Net spin moment per atom and band gap on the k-point mesh computed for crystals of four elements

Calculations with r2SCAN in VASP 6.6.1 give the net spin moment per atom and band gap on the k-point mesh of the 13 crystals of four elements shown in the table. The crystal structures were relaxed beforehand with PBE+U. A gap below 0.1 eV counts as zero.

| crystal | structure | net moment per atom (μB) | gap on the k-point mesh (eV) |
|---|---|---|---|
| VSnBiO5 | P-1 | 0.0 | 2.2 |
| CsVMoO6 | Imma | 0.0 | 1.6 |
| Li2Cr3OsO8 | R3m | 0.0 | 1.0 |
| MnCd3FeO5 | Cm | 0.0 | 0.0 |
| MnAlFeO4 | Pnma | 0.0 | 0.6 |
| Mg4Ni6SbO12 | P1 | 0.0 | 0.0 |
| MnTl3CoO8 | P2_1/m | 0.0 | 0.0 |
| NaMnCuO2 | Pnma | 0.1 | 0.0 |
| CsNiSnF7 | Cmcm | 0.2 | 2.6 |
| NaNiW2O8 | P-3m1 | 0.2 | 0.0 |
| Rb2MnCo3F12 | R-3m | 0.3 | 0.2 |
| Mn2Ga2In2O9 | Pbam | 0.4 | 0.9 |
| Mn3CoAg3O8 | P-1 | 0.9 | 0.0 |

No clear trend connects the band gap on the k-point mesh with the net spin moment per atom for these crystals. Split the table into the 7 crystals that contain manganese and the rest. The mean band gap on the k-point mesh is 0.2 eV for the first group and 1.2 eV for the second.